This section reports electron affinity, minimum direct gap and ionisation energy of 10 films that contain oxygen, computed with PBE0 in the unnamed code. All calculations used geometries relaxed beforehand with PBE.

| crystal | crystal structure | film | electron affinity (eV) | minimum direct gap (eV) | ionisation energy (eV) |
|---|---|---|---|---|---|
| ZrTi3O8(100) | Cmmm | 9.9 Å | 5.096 | 3.733 | 8.83 |
| Mg2CdO3(10-10) | P-3m1 | 10.8 Å | 3.076 | 1.460 | 4.52 |
| ScAl2InO6(010) | P2_1/c | 5.1 Å | 3.076 | 4.508 | 7.58 |
| Sr2TiSnO6(100) | I4/m | 11.3 Å | 2.741 | 4.974 | 7.64 |
| ZnCd3O4(010) | C2/m | 4.9 Å | 4.168 | 1.669 | 5.83 |
| ScPO4(100) | I-4 | 5.7 Å | 2.017 | 7.338 | 9.35 |
| SrCaTi2O6(100) | I-42m | 10.9 Å | 2.746 | 4.854 | 7.60 |
| MgGeO3(001) | C2/m | 22.9 Å | 4.002 | 3.792 | 7.79 |
| V2Cd2O7(110) | C2/m | 16.6 Å | 3.771 | 4.969 | 8.57 |
| MgAlInO4(11-20) | R3m | 6.6 Å | 3.208 | 4.077 | 7.22 |

A larger electron affinity mostly goes with a smaller minimum direct gap in this set. A counterexample is MgGeO3(001) against Mg2CdO3(10-10): its electron affinity is larger (4.002 eV against 3.076 eV), but its minimum direct gap of 3.792 eV is larger than the 1.460 eV of Mg2CdO3(10-10). Another case: with electron affinity values of 3.771 eV for V2Cd2O7(110) and 3.076 eV for ScAl2InO6(010), V2Cd2O7(110) has the larger electron affinity, while its minimum direct gap of 4.969 eV is larger than the value of 4.508 eV found for ScAl2InO6(010). In this table the minimum direct gap is largest for ScPO4(100) and smallest for Mg2CdO3(10-10), with values of 7.338 eV and 1.460 eV. The 3 crystals that contain cadmium have a mean minimum direct gap of 2.699 eV. For the others the mean is 4.754 eV.